# Calculated values of effective hole mass, density and band gap for crystals of space group Pm

The table below lists the effective hole mass, density and band gap of 8 crystals of space group Pm, as they were calculated with PBEsol in VASP 6.6.1.

| crystal | hole mass (mₑ) | density (g/cm³) | band gap (eV) |
|---|---|---|---|
| K2S3N2O3 | 3.82 | 2.046 | 1.105 |
| Cd2SeS | 0.23 | 5.266 | 0.674 |
| Na10In2Se7S | 0.49 | 3.394 | 1.481 |
| ZrSi5N8 | 1.21 | 3.553 | 2.612 |
| AlGa5N6 | 0.41 | 5.672 | 2.037 |
| AlGa2InAsP3 | 0.18 | 4.223 | 0.949 |
| MnCdCu4Si2Se8 | 0.24 | 5.348 | 0.500 |
| Mg4TeSeS2 | 0.55 | 2.959 | 1.703 |

The values of the effective hole mass spanned the range between AlGa2InAsP3, with 0.18 mₑ, and K2S3N2O3, with 3.82 mₑ. Crystals with a larger effective hole mass tended to have a lower density. One exception was AlGa5N6: its effective hole mass was larger than that of AlGa2InAsP3 (0.41 mₑ against 0.18 mₑ), yet its density, 5.672 g/cm³, was higher than the 4.223 g/cm³ of AlGa2InAsP3.

It is common for PBEsol to give band gaps that are smaller than those measured.